The band gap and lattice parameter c shown here for 9 crystals of space group I-42d that contain selenium are calculated values. The unnamed code was used, with HSE06 as the method.

```
crystal  band gap (eV)  c (Å)
LiAlSe2            4.0  10.78
GeSe2              2.6   9.52
AgBSe2             2.6   9.15
SnSe2              2.3  10.33
AlAgSe2            2.3  10.98
Cd2SeS             1.7  12.01
GaAgSe2            1.4  11.07
AlAuSe2            1.1  11.18
InAgSe2            1.0  11.89
```

For LiAlSe2, a band gap of 4.0 eV is calculated, which is the largest in the table. The smallest band gap is that of InAgSe2, 1.0 eV. Crystals with a larger band gap tend to have a smaller lattice parameter c. An exception is found for Cd2SeS and AlAuSe2: the band gap of Cd2SeS is larger (1.7 eV against 1.1 eV), yet its lattice parameter c is larger (12.01 Å against 11.18 Å).